Computed values of minimum optical phonon frequency, volume per atom and maximum zone-centre phonon frequency without LO shift for crystals of space group R3m

Listed in the table are the minimum optical phonon frequency, volume per atom and maximum zone-centre phonon frequency without LO shift of 13 crystals of space group R3m, computed with CHGNet 0.3.0 using the the chgnet package code. The mean atomic mass was not obtained from the calculations but simply worked out from each formula.

| crystal | mean atomic mass (u) | min. optical phonon at Γ (cm⁻¹) | volume per atom (Å³) | max. phonon at Γ, no LO shift (cm⁻¹) |
|---|---|---|---|---|
| Hg2TeSe | 151.94 | 11 | 33.7 | 102 |
| InAlSb2 | 96.33 | 29 | 33.1 | 199 |
| Cd2TeSe | 107.85 | 14 | 32.9 | 127 |
| GaInP2 | 61.62 | 48 | 23.1 | 261 |
| AlInP2 | 50.94 | 67 | 23.1 | 288 |
| NaCNO | 16.25 | 118 | 14.7 | 2184 |
| GaInCdO4 | 51.56 | 62 | 13.4 | 535 |
| ScGaN2 | 35.67 | 100 | 13.2 | 554 |
| AlBAsN | 31.68 | 121 | 13.1 | 649 |
| LuCrFeO4 | 49.54 | 63 | 12.7 | 576 |
| InGaZnO4 | 44.85 | 80 | 12.2 | 569 |
| ScZnGaO4 | 34.87 | 88 | 11.7 | 596 |
| ZnAlGaO4 | 32.30 | 99 | 10.7 | 650 |

Of all the crystals in the table, Hg2TeSe has the largest volume per atom, at 33.7 Å³, and ZnAlGaO4 the smallest volume per atom, at 10.7 Å³. Crystals with a larger volume per atom tend to have a lower maximum zone-centre phonon frequency without LO shift, although the trend is not strict.

Not every pair follows this pattern. Compare NaCNO and InGaZnO4: NaCNO has the larger volume per atom, 14.7 Å³ to 12.2 Å³, and still its maximum zone-centre phonon frequency without LO shift, 2184 cm⁻¹, is higher than the 569 cm⁻¹ of InGaZnO4. Averaged over the 6 crystals that contain oxygen, the volume per atom is 12.6 Å³. For the remaining crystals the average is 24.6 Å³.